Table: mean nearest-neighbour distance, band gap, density and electronic permittivity for crystals that contain oxygen

Here we collect 9 crystals that contain oxygen and their mean nearest-neighbour distance, band gap, density and electronic permittivity. Every value was calculated with PBEsol, using VASP.

| crystal | mean nearest-neighbour distance (Å) | band gap (eV) | density (g/cm³) | electronic relative permittivity |
|---|---|---|---|---|
| BaSrTi2O6 (I4mm) | 2.0816 | 1.80 | 5.615 | 6.2 |
| ZrTiGe2O6 (P4mm) | 1.9504 | 1.49 | 4.852 | 6.2 |
| RbLiTa2O6 (P4/mmm) | 2.1521 | 2.11 | 7.247 | 5.6 |
| Be4S3O (P-43m) | 1.8730 | 2.32 | 2.548 | 5.3 |
| Rb2NbSbO6 (Fm-3m) | 2.1711 | 1.94 | 6.145 | 5.2 |
| Ba2LuTaO6 (Fm-3m) | 2.2037 | 3.35 | 8.284 | 4.8 |
| BaBiClO2 (Cmcm) | 2.4972 | 3.22 | 6.438 | 4.3 |
| NbAl2SbO8 (Cm) | 1.8599 | 2.88 | 4.644 | 4.0 |
| TiSn3O8 (P3m1) | 1.8636 | 2.34 | 2.661 | 2.6 |

Ba2LuTaO6 comes out with the highest density, at 8.284 g/cm³, while Be4S3O has the lowest density, at 2.548 g/cm³. On the whole, the density and the mean nearest-neighbour distance go up together: a higher density tends to come with a larger mean nearest-neighbour distance. NbAl2SbO8 and Be4S3O do not follow this. The density of NbAl2SbO8 is higher (4.644 g/cm³ versus 2.548 g/cm³), but its mean nearest-neighbour distance of 1.8599 Å is smaller than the 1.8730 Å of Be4S3O. The 3 crystals that contain barium have a mean density of 6.779 g/cm³, the others one of 4.683 g/cm³.